These are calculated values, not measured ones: density of states near the Fermi level, surface energy, net spin moment per atom and work function for 9 films with (100) faces, computed with PBE using GPAW.

```
crystal       crystal structure    film  DOS within 0.2 eV of the Fermi level (states/eV per atom)  surface energy (J/m²)  net moment per atom (μB)  work function (eV)
CrTeC(100)               Pmn2_1   6.8 Å                                                      0.280                   0.44                      0.67                4.43
TiVO4(100)              P-42_1m   4.6 Å                                                      0.351                   0.61                      0.17                5.30
FeMoAs2(100)             Pmn2_1   5.0 Å                                                      0.586                   1.09                      0.20                4.87
LiFeAs(100)              P4/nmm   7.6 Å                                                      0.615                   1.11                      0.57                4.11
Mn2SiGe(100)               P2_1  13.8 Å                                                      0.637                   1.49                      0.73                4.30
MnGeSn(100)              P4/nmm   6.5 Å                                                      0.643                   0.62                      0.86                4.40
MgMnGe(100)              P4/nmm   7.8 Å                                                      0.708                   1.30                      0.81                4.19
FeCo(100)                  C2/m  16.9 Å                                                      0.884                   2.53                      2.24                4.04
Ni3Pd(100)                 Pmmn   4.2 Å                                                      1.842                   1.60                      0.61                5.02
```

There is a tendency for the work function to be smaller where the net spin moment per atom is larger. An exception to this is MnGeSn(100) compared with LiFeAs(100). Its net spin moment per atom is larger (0.86 μB against 0.57 μB), and still its work function (4.40 eV) is larger than that of LiFeAs(100) (4.11 eV). Of all entries, TiVO4(100) has the largest work function (5.30 eV), while the work function of FeCo(100) is smallest (4.04 eV).